The values in this table are defect formation energy and gap between filled and empty levels for 17 point defects in crystals that contain aluminium, calculated in CP2K 2026.2 at the PBE level.

| crystal | crystal structure | defect | defect formation energy (eV) | gap between filled and empty levels (eV) |
|---|---|---|---|---|
| ScAlGa2N4 | P-42m | Al-on-Ga antisite, cell of 32 atoms | -1.783 | 2.46 |
| Sc2Al3In3N8 | Cmm2 | In-on-Al antisite (site 1 of 2), cell of 32 atoms | 2.908 | 1.57 |
| Al4PN3 | Pm | N-on-P antisite, +1.5% biaxial strain in the (001) plane, cell of 32 atoms | -2.508 | 1.33 |
| AlGa3P4 | Pmm2 | P-on-Ga antisite (site 2 of 2), cell of 32 atoms | 2.751 | 0.34 |
| Al2GaBN4 | Aem2 | Ga vacancy, cell of 31 atoms | 5.765 | 0.32 |
| Al2Ga3InN6 | Cm | Al vacancy (site 1 of 2), cell of 35 atoms | 8.838 | 0.22 |
| AlGaIn2O6 | R3 | Ga vacancy, cell of 39 atoms | 8.627 | 0.08 |
| Al4AsP3 | R3m | Al-on-P antisite (site 1 of 3), cell of 32 atoms | 3.961 | 0.00 |
| Al2SbAs | P-4m2 | As vacancy, cell of 31 atoms | 3.923 | 0.00 |
| Al3InN4 | Cm | H interstitial, cell of 33 atoms | 2.196 | 0.00 |
| AlIn3As4 | R3m | In vacancy (site 2 of 3), cell of 31 atoms | 3.041 | 0.00 |
| BaSrAl8 | C2/m | Al vacancy (site 3 of 3), cell of 29 atoms | 1.229 | 0.00 |
| Al2Ga4Sb3P3 | P-4m2 | Ga vacancy (site 1 of 2), cell of 23 atoms | 2.294 | 0.00 |
| Al3B3AsP5 | Pmm2 | As interstitial, cell of 25 atoms | 3.583 | 0.00 |
| AlCuGe2P4 | I-4 | Cu-on-Ge antisite (site 1 of 2), cell of 32 atoms | 1.201 | 0.00 |
| GaAlN2 | P3m1 | N vacancy (next to 1 Al and 3 Ga), cell of 31 atoms | 3.700 | 0.00 |
| AlAs | wurtzite | As interstitial, cell of 37 atoms | 3.776 | 0.00 |

Of all the entries, the Al vacancy in Al2Ga3InN6 comes out with the highest defect formation energy (8.838 eV) and the N-on-P antisite in Al4PN3 with the lowest (-2.508 eV). In this table there is no clear relation between the defect formation energy and the gap between filled and empty levels.

The defect energies are for neutral defects, with atoms exchanged with the pure elements.